We calculated surface energy and band gap for 9 films that contain aluminium with PBE, using Quantum ESPRESSO. The table gives the results.

```
crystal         crystal structure   film  surface energy (J/m²)  band gap (eV)
Al2CoRu(110)              Heusler  6.2 Å                    2.3           0.00
TaAlCoRu(110)                P4mm  6.6 Å                    2.0           0.00
AlCo2Si2(0001)              P-3m1  4.6 Å                    1.5           0.00
AlWN2(11-20)                 P3m1  9.0 Å                    1.2           0.00
Al4GaP5(100)                  I-4  4.4 Å                    1.1           0.75
Al3In(100)                 I4/mmm  4.2 Å                    0.6           0.00
AlGaInP3(010)                Imm2  4.0 Å                    0.6           1.69
Al2PN(11-20)                  R3m  7.0 Å                    0.5           1.36
AlInSbAs(110)              P222_1  8.8 Å                    0.4           1.08
```

The highest surface energy is found for Al2CoRu(110) and the lowest surface energy for AlInSbAs(110), at 2.3 J/m² and 0.4 J/m². The band gap and the surface energy largely run against each other: a larger band gap usually comes with a lower surface energy. AlGaInP3(010) departs from this. Its band gap is larger than that of AlInSbAs(110) (1.69 eV against 1.08 eV), yet its surface energy is higher (0.6 J/m² against 0.4 J/m²).